# Minimum direct gaps across crystals that contain aluminium

Here are 9 crystals that contain aluminium. We calculated their minimum direct gaps with PBEsol, using Quantum ESPRESSO 7.5. Don't count the mean atomic mass as a result. It comes from the formula alone.

```
crystal      structure  mean atomic mass (u)  minimum direct gap (eV)
Al3Ga4P7           R3m                    41                    1.762
AlIn2N3           Immm                    50                    1.091
Al3Ga3As2N4         Cm                    41                    1.893
YAl2N3            Immm                    31                    1.981
AlInAsP             Pm                    62                    0.989
Al2InAs2P           Cm                    58                    1.262
LiZr2AlO6         Pmm2                    31                    2.385
AlGa5In2N8          Cm                    45                    1.145
AlBiO3          I4/mcm                    57                    1.679
```

Which crystal has the largest minimum direct gap? That's LiZr2AlO6, at 2.385 eV. The smallest belongs to AlInAsP, at 0.989 eV. The minimum direct gap and the mean atomic mass mostly pull in opposite directions. The crystals with the larger minimum direct gap tend to have the lower mean atomic mass. The trend isn't perfect. Compare Al2InAs2P with AlIn2N3. Minimum direct gap: 1.262 eV and 1.091 eV. Mean atomic mass: 58 u and 50 u. So Al2InAs2P has the larger minimum direct gap, but its mean atomic mass is higher. Same thing with AlBiO3 and AlGa5In2N8. Look at minimum direct gap first. AlBiO3 is at 1.679 eV and AlGa5In2N8 is at 1.145 eV, so AlBiO3 has the larger minimum direct gap. Now mean atomic mass. AlBiO3 is at 57 u and AlGa5In2N8 is at 45 u. So the mean atomic mass of AlBiO3 is higher. There are 4 crystals here that contain indium. On average their minimum direct gap is 1.122 eV, against 1.940 eV for the remaining ones.

A caveat. Not all of these crystals may be makeable. This kind of calculation does not say. Some are known only on paper.